### Computed change in volume per atom and distance to the site's neighbours of point defects in crystals that contain phosphorus

The change in volume per atom and distance to the site's neighbours given here for 13 point defects in crystals that contain phosphorus were obtained by calculation, using PET-OMat-S as implemented in UPET.

| crystal | crystal structure | defect | change in volume (%) | mean distance to neighbours (Å) |
|---|---|---|---|---|
| SnSbPS6 | R3 | Pb-doped, cell of 36 atoms | 2.035 | 2.910 |
| InP | wurtzite | 5.56% Ge | 0.865 | 2.604 |
| CdGeP2 | I-42d | 25% Si | 2.045 | 2.509 |
| Al5As2P3 | R3m | Ti-doped, cell of 30 atoms | 0.475 | 2.462 |
| Ga2AsP | Cm | 12.5% Si | -0.200 | 2.385 |
| CdSiP2 | I-42d | Ga-doped, cell of 32 atoms | 1.007 | 2.362 |
| AlInP2 | R3m | Si-doped, cell of 28 atoms | -0.676 | 2.331 |
| AlGa2P3 | P3m1 | 25% Si | -1.301 | 2.315 |
| NaMnP | P4/nmm | 12.5% S | -0.069 | 2.312 |
| GaAlP2 | Cm | 25% Ni | -2.706 | 2.256 |
| Al5GaP3N3 | Cm | O-doped, cell of 36 atoms | 0.679 | 2.095 |
| YPO4 | I4_1/amd | Ge-doped, cell of 36 atoms | 2.478 | 1.760 |
| B7P2N5 | R3m | 3.57% Si | 1.276 | 1.747 |

Comparing the change in volume per atom with the distance to the site's neighbours across the table, no clear pattern appears. Among the crystals, 4 contain gallium. Their mean change in volume per atom is -0.882 %, compared with 1.048 % for the others.